### Calculated density, formation energy and mean nearest-neighbour distance for crystals of space group P-6m2 that contain gold

Using MACE 0.3.16 at the MACE-MPA-0 level, we computed the density, formation energy and mean nearest-neighbour distance of 6 crystals of space group P-6m2 that contain gold. The table collects these results.

\begin{tabular}{lrrr}
\hline
crystal & density (g/cm³) & formation energy (eV/atom) & mean nearest-neighbour distance (Å) \\
\hline
Mg3Au & 5.27 & -0.194 & 2.8862 \\
Mg2Cd2AgAu & 7.99 & -0.214 & 2.8427 \\
Au2PdSn & 11.78 & -0.015 & 2.7886 \\
Au3Pd3Sn2 & 13.23 & -0.266 & 2.9031 \\
Th2CoAu3 & 13.86 & -0.475 & 2.8548 \\
Au3Pt & 18.67 & 0.036 & 2.8757 \\
\hline
\end{tabular}

For these crystals, the density and the mean nearest-neighbour distance appear to vary independently of each other. Of the crystals in the table, Au3Pt has the highest density, 18.67 g/cm³, and Mg3Au has the lowest, 5.27 g/cm³.